Crystals of space group I-4m2 that contain sulfur: elastic constant C12 and transverse speed of sound

Calculations with MACE-MPA-0 in MACE 0.3.16 provide the elastic constant C12 and transverse speed of sound of the 10 crystals of space group I-4m2 that contain sulfur shown in the table below.

| crystal | C12 (GPa) | transverse speed of sound (km/s) |
|---|---|---|
| Hg3Te2S | 19.46 | 1.414 |
| Cd3Te2S | 20.38 | 1.585 |
| Zn3Te2S | 21.24 | 2.048 |
| Mg3Te2S | 23.69 | 2.124 |
| Cd3Se2S | 24.04 | 1.610 |
| MgHg4S5 | 27.63 | 1.585 |
| Zn4CdS5 | 28.91 | 2.554 |
| MgZn4S5 | 28.96 | 2.781 |
| ZrHfSi2S8 | 30.19 | 2.751 |
| Ga2CuPS2 | 33.13 | 2.741 |

The transverse speed of sound ranges from 1.414 km/s for Hg3Te2S to 2.781 km/s for MgZn4S5. In general, the transverse speed of sound increases with the elastic constant C12, although the correspondence is not strict.

MgHg4S5 departs from this trend. Its elastic constant C12 is higher than that of Zn3Te2S (27.63 GPa against 21.24 GPa), yet its transverse speed of sound is lower (1.585 km/s against 2.048 km/s). The 4 crystals that contain tellurium have a mean transverse speed of sound of 1.793 km/s, compared with 2.337 km/s for the remainder. In the series Zn3Te2S 2.048 km/s, Cd3Te2S 1.585 km/s, Hg3Te2S 1.414 km/s, a single element is replaced by the next one down its group, and the transverse speed of sound falls at each step.